### Calculated surface energy and mean nearest-neighbour distance of films with (11-20) faces

Calculations with SevenNet-0, performed in SevenNet, provide the surface energy and mean nearest-neighbour distance of 8 films with (11-20) faces, which are shown in the table.

| crystal | crystal structure | film | surface energy (J/m²) | mean nearest-neighbour distance (Å) |
|---|---|---|---|---|
| TaNbC2(11-20) | P-6m2 | 5.6 Å | 2.02 | 2.072 |
| Hf2NiPtGe2(11-20) | R3m | 4.2 Å | 1.57 | 2.513 |
| MgZnO2(11-20) | P3m1 | 9.9 Å | 1.13 | 1.950 |
| MgSiN2(11-20) | R3m | 9.3 Å | 0.92 | 1.779 |
| Al2CuAg(11-20) | P-6m2 | 8.5 Å | 0.79 | 2.514 |
| NiAs(11-20) | NiAs type | 7.3 Å | 0.73 | 2.359 |
| Mg4AlSb(11-20) | R-3m | 9.4 Å | 0.47 | 2.845 |
| NaBiSeS(11-20) | R3m | 6.2 Å | 0.47 | 2.698 |

The mean nearest-neighbour distance ranges from 1.779 Å for MgSiN2(11-20) to 2.845 Å for Mg4AlSb(11-20). In general, the surface energy is lower where the mean nearest-neighbour distance is larger, with some exceptions. The comparison of TaNbC2(11-20) with MgSiN2(11-20) runs against this pattern. Although TaNbC2(11-20) has a larger mean nearest-neighbour distance (2.072 Å versus 1.779 Å), its surface energy of 2.02 J/m² is higher than that of MgSiN2(11-20) (0.92 J/m²). Little separates Hf2NiPtGe2(11-20) and Al2CuAg(11-20) in mean nearest-neighbour distance (2.513 Å and 2.514 Å), but their surface energy clearly differs, at 1.57 J/m² and 0.79 J/m² respectively.